# Maximum shift of a host atom and outward shift of the neighbours of yttrium vacancies

Calculated maximum shift of a host atom and outward shift of the neighbours for 7 yttrium vacancies. Method LDA, program VASP.

```
crystal,crystal structure,defect,max. shift of a host atom (Å),mean outward shift of neighbours (Å)
Y2Sc3AlN6,P3m1,"Y vacancy (site 2 of 2), cell of 35 atoms",0.160,0.158
YClO,P4/nmm,"Y vacancy, cell of 23 atoms",0.156,0.153
YScInN3,P3m1,"Y vacancy, cell of 23 atoms",0.164,0.136
YSc2AlN4,R3m,"Y vacancy, cell of 31 atoms",0.121,0.108
YSc2N3,P4/mmm,"Y vacancy, cell of 47 atoms",0.114,0.082
YCu4Pt,F-43m,"Y vacancy, cell of 23 atoms",0.074,-0.044
YPt2,cubic Laves,"Y vacancy, cell of 23 atoms",0.478,-0.074
```

Checked outward shift of the neighbours against maximum shift of a host atom: no clear connection in these data. Range of maximum shift of a host atom: from 0.074 Å for the Y vacancy in YCu4Pt to 0.478 Å for the Y vacancy in YPt2.